Values of lattice parameter a and density are given for 9 crystals of space group I4mm that contain gallium. All were calculated with PBEsol in GPAW.

\begin{tabular}{lrr}
\hline
crystal & a (Å) & density (g/cm³) \\
\hline
GaAuSn & 3.2008 & 10.6 \\
GaMoAs & 3.2807 & 8.9 \\
GaAgSn & 3.1284 & 8.2 \\
GaCuSn & 3.0470 & 7.8 \\
LaGa3Rh & 4.3074 & 7.7 \\
LaGa3Cu & 4.2637 & 7.3 \\
BaZn3Ga & 4.4942 & 6.3 \\
SrZn3Ga & 4.3121 & 6.0 \\
CaZn3Ga & 4.1515 & 5.5 \\
\hline
\end{tabular}

The largest lattice parameter a in the table belongs to BaZn3Ga (4.4942 Å), the smallest lattice parameter a to GaCuSn (3.0470 Å). A larger lattice parameter a mostly goes with a lower density in this set.

The tendency does not hold in every case. Compare GaAuSn and GaCuSn: the former has the larger lattice parameter a (3.2008 Å against 3.0470 Å), but its density is higher (10.6 g/cm³ against 7.8 g/cm³). The values GaCuSn 3.0470 Å, GaAgSn 3.1284 Å, GaAuSn 3.2008 Å show a rise in lattice parameter a with each step down the group.